Each of the 9 point defects in crystals that contain tungsten below appears with its distance to the site's neighbours and density of states near the Fermi level. The values come from calculations with PBE in VASP.

```
crystal  crystal structure                     defect  mean distance to neighbours (Å)  DOS within 0.4 eV of the Fermi level (states/eV per atom)
ReWO6               P4/mmm  F-doped, cell of 32 atoms                            2.087                                                      0.210
W3MoB8                P3m1                    12.5% O                            2.093                                                      0.320
Ti4WC5                R-3m                    6.67% N                            2.251                                                      0.199
WMo7N8                P2/m                    12.5% O                            2.261                                                      0.503
W2As3                 C2/m                   8.33% Si                            2.564                                                      0.412
W5Mo                  Cmmm                     20% Ta                            2.797                                                      0.463
TaW                   Cmmm                   12.5% Mo                            2.803                                                      0.726
NbW2Mo2               I4mm                     25% Pb                            2.905                                                      0.757
Nb2WMo                Pmm2                     25% Pb                            3.064                                                      0.660
```

As a rule, the crystals with the larger distance to the site's neighbours also show the higher density of states near the Fermi level. Compare Ti4WC5 with 6.67% N with F-doped ReWO6: the distance to the site's neighbours of Ti4WC5 with 6.67% N, 2.251 Å, exceeds that of F-doped ReWO6, 2.087 Å, yet the density of states near the Fermi level of Ti4WC5 with 6.67% N, 0.199 states/eV per atom, is lower than the 0.210 states/eV per atom of F-doped ReWO6.